For 8 crystals of space group Amm2 that contain chlorine, the density and minimum direct gap were calculated with PBE using VASP, and the results are collected in the table below.

```
crystal        density (g/cm³)  minimum direct gap (eV)
NaLiCl2O8                 2.31                      5.7
Li5PS4Cl2                 1.94                      2.8
K5PS4Cl2                  1.83                      2.9
Ag5PS4Cl2                 4.81                      1.6
CsPbCl3                   4.04                      2.4
In5PS4Cl2                 3.70                      1.1
W2Pb6Br3ClO10             7.70                      2.6
Sr2Bi2BrClO4              5.95                      3.4
```

No clear connection between the density and the minimum direct gap can be discerned in these data. Among the 3 crystals that contain oxygen, the density averages 5.32 g/cm³, whereas the remaining crystals average 3.26 g/cm³. Among these crystals, the density is highest for W2Pb6Br3ClO10 (7.70 g/cm³) and lowest for K5PS4Cl2 (1.83 g/cm³).